Computed data for films with (110) faces that contain silicon: electron affinity and ionisation energy

Listed below are the electron affinity and ionisation energy of 13 films with (110) faces that contain silicon. All values were calculated with PBE in CP2K 2026.2. The structures had been relaxed with PBEsol before these calculations.

```
crystal         crystal structure                    film  electron affinity (eV)  ionisation energy (eV)
TiNiSi(110)          half-Heusler                   9.8 Å                     4.0                   4.077
V2Pt2SiPb(110)                  –  8 Å, Pb at the surface                     4.4                   4.417
NaSi2N3(110)               Cmc2_1                  14.3 Å                     1.2                   4.418
SiGe(110)             zinc blende         9.8 Å, H-capped                     3.4                   4.594
VNiSi(110)           half-Heusler                   7.7 Å                     4.8                   4.830
Si3Ge(110)                 Pmn2_1        10.4 Å, H-capped                     3.5                   4.926
ZrSiO4(110)                 F-43m                  11.7 Å                     4.3                   5.434
HfSiO4(110)                 F-43m                   8.7 Å                     5.0                   5.828
Y2Si2O7(110)                 C2/m                  16.1 Å                     2.0                   6.328
In2Si2O7(110)                C2/m                   5.2 Å                     5.1                   7.255
Zn2SiO4(110)                I-42d                  12.4 Å                     5.5                   7.718
SiGeO4(110)                I4_1md                   8.6 Å                     5.4                   8.417
SnSiO4(110)                C222_1                  15.3 Å                     5.9                   8.518
```

Among these crystals, SnSiO4(110) has the highest ionisation energy, at 8.518 eV, and TiNiSi(110) the lowest ionisation energy, at 4.077 eV. Where the ionisation energy is higher, the electron affinity is mostly larger as well. Y2Si2O7(110) runs against this tendency: its ionisation energy is higher than that of V2Pt2SiPb(110) (6.328 eV vs. 4.417 eV), but its electron affinity is smaller (2.0 eV vs. 4.4 eV). With almost equal ionisation energy (4.417 eV vs. 4.418 eV), V2Pt2SiPb(110) and NaSi2N3(110) still differ clearly in electron affinity (4.4 eV vs. 1.2 eV).